### Table of volume per atom, density and band gap for crystals of space group Pn-3m

For 9 crystals of space group Pn-3m, the volume per atom, density and band gap were calculated with PBEsol in Quantum ESPRESSO and collected in the table below. The mean atomic mass was not a calculated result. It followed directly from the chemical formula.

| crystal | mean atomic mass (u) | volume per atom (Å³) | density (g/cm³) | band gap (eV) |
|---|---|---|---|---|
| Mg3P2 | 27.0 | 21.401 | 2.1 | 0.985 |
| Mg3As2 | 44.6 | 23.427 | 3.2 | 0.588 |
| Y2O3 | 45.2 | 14.745 | 5.1 | 0.000 |
| LiAg3O2 | 60.4 | 14.140 | 7.1 | 0.000 |
| Mg3Sb2 | 63.3 | 28.709 | 3.7 | 0.418 |
| In2O | 81.9 | 20.988 | 6.5 | 0.000 |
| Hg2S | 144.4 | 35.237 | 6.8 | 0.000 |
| Sn3Bi2 | 154.8 | 37.402 | 6.9 | 0.000 |
| Hg3Sb2 | 169.1 | 30.781 | 9.1 | 0.000 |

Crystals with a larger band gap tended to have a lower density.